**Table of density of states near the Fermi level and formation energy for crystals of space group I4/mmm that contain germanium**

Values of density of states near the Fermi level and formation energy are given for 6 crystals of space group I4/mmm that contain germanium. They were obtained from PBE calculations run in Quantum ESPRESSO. Mean atomic mass: computed from the formula, independent of the calculations.

```
crystal,DOS within 0.2 eV of the Fermi level (states/eV per atom),formation energy (eV/atom),mean atomic mass (u)
SrPd2Ge2,0.56,-0.7010,89
YNi2Ge2,0.68,-0.6884,70
LaCo2Ge2,0.88,-0.5568,80
LaFe2Ge2,0.81,-0.4303,79
TiGe2,0.92,-0.2578,64
WGe2,0.30,0.0748,110
```

Crystals with a higher density of states near the Fermi level tend to have a lower mean atomic mass. The trend does not hold for LaCo2Ge2 relative to YNi2Ge2: density of states near the Fermi level 0.88 states/eV per atom against 0.68 states/eV per atom, mean atomic mass 80 u against 70 u. The crystal with the higher density of states near the Fermi level thus has the higher mean atomic mass. Extremes of density of states near the Fermi level: maximum 0.92 states/eV per atom (TiGe2), minimum 0.30 states/eV per atom (WGe2).